### Mean nearest-neighbour distance, surface energy and minimum direct gap computed for films that contain zirconium

For 12 films that contain zirconium, the mean nearest-neighbour distance, surface energy and minimum direct gap were calculated with PBE in VASP and collected in the table below.

| crystal | crystal structure | film | mean nearest-neighbour distance (Å) | surface energy (J/m²) | minimum direct gap (eV) |
|---|---|---|---|---|---|
| ZrCoSb(110) | half-Heusler | 4.3 Å | 2.419 | 1.584 | 0.34 |
| ZrHfNi2Sn2(11-20) | R3m | 4.3 Å | 2.495 | 1.655 | 0.37 |
| ZrSnSe4(110) | Imma | 8.2 Å | 2.603 | 0.219 | 0.40 |
| MgZrN2(11-20) | R-3m | 9.7 Å | 2.111 | 2.308 | 1.50 |
| Ce2ZrO6(10-10) | P-3m1 | 13.2 Å | 2.165 | 1.132 | 1.77 |
| Y2ZrCdO6(001) | P2_1/c | 5.8 Å | 2.070 | 0.985 | 2.29 |
| ZrHfO4(110) | I4_1/a | 5.4 Å | 2.064 | 1.557 | 2.88 |
| Na4ZrCO6(100) | C2 | 9.3 Å | 1.825 | 0.461 | 3.02 |
| ZrO2(001) | P4_2/mnm | 8.2 Å | 2.020 | 1.757 | 3.03 |
| ZrHfTi2O8(100) | I-4m2 | 10.2 Å | 1.866 | 0.637 | 3.04 |
| Sr2ZrTiO6(100) | I4/m | 5.7 Å | 2.027 | 0.832 | 3.54 |
| MgZrO3(11-20) | R3c | 8.0 Å | 2.008 | 1.422 | 3.72 |

A larger minimum direct gap mostly went together with a smaller mean nearest-neighbour distance. Compared with Na4ZrCO6(100), Sr2ZrTiO6(100) had a larger minimum direct gap, 3.54 eV against 3.02 eV, but a larger mean nearest-neighbour distance, 2.027 Å against 1.825 Å, contrary to the tendency.